## Results for point defects in crystals that contain titanium: change in volume per atom, substitution energy and distance to the site's neighbours

Calculated values of change in volume per atom, substitution energy and distance to the site's neighbours are reported here for 14 point defects in crystals that contain titanium. All calculations used MACE-MPA-0+D3(BJ) as implemented in MACE 0.3.16.

```
crystal      crystal structure                      defect  change in volume (%)  substitution energy (eV)  mean distance to neighbours (Å)
BaTiO3                     R3m  Na-doped, cell of 45 atoms                  -1.4                       3.8                           2.8454
TiIN                      Pmmn  Cl-doped, cell of 24 atoms                  -0.8                      -0.9                           2.4861
TiSn3Se8                 P-3m1  Bi-doped, cell of 36 atoms                   0.4                       0.8                           2.8641
RbLaTiO4                  I4mm   N-doped, cell of 35 atoms                   0.7                       4.8                           1.7625
MgTiO3                    C2/m   N-doped, cell of 30 atoms                   0.8                       5.1                           1.9447
Ti2Sn2SeS7                P3m1  Bi-doped, cell of 36 atoms                   0.9                       1.3                           2.7259
Ti4Pt4SiGe3               Amm2  Sc-doped, cell of 24 atoms                   1.1                      -0.6                           2.6296
Ba2ZrTiO6                Fm-3m  Nb-doped, cell of 40 atoms                   1.3                       1.1                           2.0144
SrTiO3        cubic perovskite  Mg-doped, cell of 35 atoms                   1.4                       5.3                           2.0323
ZrTiSe2S2                 P3m1  Br-doped, cell of 24 atoms                   1.7                      -0.3                           2.6968
HfTi3O8                   C222   S-doped, cell of 36 atoms                   1.9                       4.0                           2.3352
HfTiO4                  P2_1/m   P-doped, cell of 48 atoms                   2.4                       6.8                           1.6920
ZrHfTi2O8                 Cmm2  Cl-doped, cell of 24 atoms                   5.7                       2.7                           2.4853
TiO2                    P3_121  Cl-doped, cell of 27 atoms                   9.3                       2.3                           2.3723
```

The data show a tendency for substitution energy to decrease as distance to the site's neighbours increases: entries with a larger distance to the site's neighbours mostly have a lower substitution energy. Compared with Cl-doped TiIN, Na-doped BaTiO3 has a larger distance to the site's neighbours (2.8454 Å against 2.4861 Å) but a higher substitution energy (3.8 eV against -0.9 eV), contrary to the tendency.

Cl-doped ZrHfTi2O8 and Nb-doped Ba2ZrTiO6 also depart from the tendency. Cl-doped ZrHfTi2O8 has the larger distance to the site's neighbours, 2.4853 Å compared with 2.0144 Å, but its substitution energy of 2.7 eV is higher than the 1.1 eV of Nb-doped Ba2ZrTiO6. Similar distance to the site's neighbours does not imply similar substitution energy: Nb-doped Ba2ZrTiO6 (2.0144 Å, 1.1 eV) and Mg-doped SrTiO3 (2.0323 Å, 5.3 eV) are an example. Of all entries, Bi-doped TiSn3Se8 shows the largest distance to the site's neighbours (2.8641 Å) and P-doped HfTiO4 the smallest (1.6920 Å).

The defects are neutral, and their energies refer to atoms exchanged with the pure elements.